## Computed basal-plane phonon-limited resistivity at 300 K and density across crystals that contain germanium

Calculations with PBEsol in the unnamed code give the basal-plane phonon-limited resistivity at 300 K and density shown here. The set holds 11 crystals that contain germanium.

```
crystal,basal-plane phonon-limited resistivity at 300 K (μΩ cm),density (g/cm³)
Ir3Ge (I4/mcm),84.34,19.08
WGe2 (I4/mmm),43.58,12.22
TaSiGe (P4/nmm),9.35,10.30
MoGe2 (I4/mmm),44.70,9.00
Cu3Ge (I4/mmm),6.46,8.94
SrIrGe3 (I4mm),29.34,8.31
LaCo2Ge2 (I4/mmm),30.11,8.07
SrNi2Ge2 (I4/mmm),30.26,6.73
ZrTiGe (P-62m),82.51,6.64
CaCu2Ge2 (I4/mmm),12.38,6.14
Ti6Si2Ge (P-62m),92.74,4.95
```

The highest basal-plane phonon-limited resistivity at 300 K belongs to Ti6Si2Ge (92.74 μΩ cm). The lowest basal-plane phonon-limited resistivity at 300 K belongs to Cu3Ge (6.46 μΩ cm). Compare density with basal-plane phonon-limited resistivity at 300 K. No clear pattern emerges in this table. By density, MoGe2 and Cu3Ge are almost equal (9.00 g/cm³ and 8.94 g/cm³). By basal-plane phonon-limited resistivity at 300 K, they are not: 44.70 μΩ cm against 6.46 μΩ cm.